# Minimum direct gaps of crystals that contain tantalum

Calculations with LAK in VASP 6.6.1 gave minimum direct gaps for 19 crystals that contain tantalum, as tabulated below. Crystal structures were relaxed beforehand with PBEsol. Mean atomic mass is taken from the formula and is not an output of the calculations.

```
crystal         structure  mean atomic mass (u)  minimum direct gap (eV)
TaNbN2               Imm2                    75                      0.9
Ta2S5                Pmmn                    75                      1.5
Sr2TaBiO6            Amm2                    66                      2.0
LaTaSn2O6            Pmm2                    65                      1.6
Ta3VS10                Pm                    65                      1.2
Ta2O5                Cmmm                    63                      3.5
TaInO4               P2/c                    60                      4.7
Cs3TaO8             I-42m                    59                      4.2
TaAlN2O              C2/m                    50                      2.1
NaLiTa2O6            Pmm2                    49                      3.1
ScTaO4               C2/c                    48                      4.6
Ba3TaGa3Si2O14       P321                    47                      4.8
TaVSb2O10            Amm2                    45                      2.1
TaAlO4               Cmmm                    45                      2.5
TaAlO4             I4_1md                    45                      3.4
Ca2TaGaO6            I4/m                    43                      5.2
Na2TaNbO6              R3                    42                      3.3
Li4YTaO6               C2                    33                      4.8
Li7TaO6                R3                    23                      5.4
```

Values of minimum direct gap range from 0.9 eV for TaNbN2 to 5.4 eV for Li7TaO6. In most pairs of crystals, the one with the higher mean atomic mass has the smaller minimum direct gap.

The tendency does not hold for TaInO4 and TaVSb2O10. With mean atomic mass values of 60 u and 45 u, the minimum direct gap of TaInO4 is larger: 4.7 eV against 2.1 eV. The same deviation appears for Cs3TaO8 and TaAlO4 (Cmmm). With 59 u against 45 u, the mean atomic mass of Cs3TaO8 is higher. Its minimum direct gap, 4.2 eV, is nevertheless larger than that of TaAlO4 (Cmmm), 2.5 eV. Averaged over the 16 crystals that contain oxygen, minimum direct gap is 3.6 eV. Over the other crystals it is 1.2 eV.